## Calculated formation energy, band gap and volume per atom of crystals that contain iodine

Below are 9 crystals that contain iodine with their formation energy, band gap and volume per atom, each calculated with PBE using SIESTA. These calculations do not settle whether each crystal can be made. A few of them have so far been described only on paper.

| crystal | formation energy (eV/atom) | band gap (eV) | volume per atom (Å³) |
|---|---|---|---|
| Ba2CuI2Cl4 (I4/mmm) | -1.77 | 0.00 | 35.5 |
| Sr2BIN2 (R-3m) | -1.51 | 2.48 | 23.8 |
| Na2SnPbI6 (P4/m) | -0.98 | 1.11 | 45.6 |
| K2InAuI6 (P4/mmm) | -0.97 | 0.00 | 42.5 |
| K2GaAuI6 (P4/mmm) | -0.94 | 0.00 | 39.9 |
| Ti2PI (P-6m2) | -0.69 | 0.00 | 19.3 |
| Hf2Si2PI (P4mm) | -0.65 | 0.00 | 20.1 |
| PdPtAsI (P3m1) | -0.14 | 0.00 | 21.8 |
| Ni2PI (Pmn2_1) | -0.11 | 0.00 | 18.9 |

The formation energy is highest for Ni2PI, with -0.11 eV/atom, and lowest for Ba2CuI2Cl4, with -1.77 eV/atom. On the whole, a larger volume per atom goes with a lower formation energy, but not in every case. One exception is Na2SnPbI6, with a volume per atom of 45.6 Å³ and a formation energy of -0.98 eV/atom, compared with Ba2CuI2Cl4, with a volume per atom of 35.5 Å³ and a formation energy of -1.77 eV/atom. Its volume per atom is larger, but its formation energy is higher. Averaged over the 3 crystals that contain phosphorus, the formation energy is -0.48 eV/atom. For the rest of the table it is -1.05 eV/atom.